For 11 crystals of three elements, volume per atom, band gap and density were calculated with AM05 in SIESTA 5.4.2 and are tabulated below. Unlike the other columns, the mean atomic mass follows from the formula alone.

```
crystal	mean atomic mass (u)	volume per atom (Å³)	band gap (eV)	density (g/cm³)
BaMg2P2 (P-3m1)	49.58	24.96	1.17	3.3
KMgP (P4/nmm)	31.46	24.99	1.78	2.1
CdHgS2 (Cm)	94.28	25.48	0.50	6.1
ZnCd3Se4 (Cmmm)	89.81	21.55	0.00	6.9
TaNbC2 (P4/mmm)	74.47	10.95	0.00	11.3
B3SbP2 (P3m1)	36.02	13.82	0.24	4.3
SiGe2Sn (R3m)	73.01	25.31	0.00	4.8
CuAu2Sn (Heusler)	144.05	17.45	0.00	13.7
K2PbO2 (Immm)	63.48	23.13	0.16	4.6
ZnCdF4 (Cmmm)	42.30	13.24	3.23	5.3
NiBiSe (P2_13)	115.55	19.82	0.00	9.7
```

Crystals whose band gap is larger tend to have a lower mean atomic mass. An exception: CdHgS2 has the larger band gap (0.50 eV against 0.00 eV for SiGe2Sn) but a higher mean atomic mass (94.28 u against 73.01 u).